Calculated lattice parameter a and bulk modulus of crystals of space group P-3m1

For 6 crystals of space group P-3m1, the lattice parameter a and bulk modulus were calculated with r2SCAN using GPAW. The results are given below. The mean atomic mass in the table is taken from the chemical formula, not from the calculations.

| crystal | a (Å) | mean atomic mass (u) | bulk modulus (GPa) |
|---|---|---|---|
| BaCd2P2 | 4.43 | 84.82 | 56.7 |
| K2BaS2 | 4.86 | 55.93 | 28.6 |
| SiGe | 3.91 | 50.36 | 85.0 |
| Cu3Pt2 | 4.15 | 116.16 | 160.0 |
| BaCd2As2 | 4.55 | 102.40 | 50.8 |
| BaAg2S2 | 4.40 | 83.44 | 56.0 |

As a rule, though with exceptions, the crystals with a larger lattice parameter a have a lower bulk modulus. The tendency does not hold for BaCd2P2 and BaAg2S2. The lattice parameter a of BaCd2P2 is larger, 4.43 Å against 4.40 Å, but its bulk modulus, 56.7 GPa, is higher than that of BaAg2S2, 56.0 GPa. The bulk modulus ranges from 28.6 GPa for K2BaS2 to 160.0 GPa for Cu3Pt2.